### Minimum direct gap and mean nearest-neighbour distance of crystals that contain arsenic

For 6 crystals that contain arsenic, the table gives minimum direct gap and mean nearest-neighbour distance as calculated with PBEsol+D3(BJ) in Quantum ESPRESSO.

```
crystal  structure  minimum direct gap (eV)  mean nearest-neighbour distance (Å)
GaAlAs2      P-4m2                    1.154                               2.4327
AlInAsP       Pmm2                    1.164                               2.4270
Al4As3P       Pmm2                    1.238                               2.3953
Al2AsP        P3m1                    1.930                               2.3737
BAs       wurtzite                    2.252                               2.0490
B3As2P        Imm2                    1.674                               1.9778
```

The mean nearest-neighbour distance ranges from 1.9778 Å for B3As2P to 2.4327 Å for GaAlAs2. In most cases, the crystals with the larger mean nearest-neighbour distance have the smaller minimum direct gap. Compare Al2AsP with B3As2P: mean nearest-neighbour distance 2.3737 Å against 1.9778 Å, minimum direct gap 1.930 eV against 1.674 eV. The mean nearest-neighbour distance of Al2AsP is larger, and still its minimum direct gap is larger.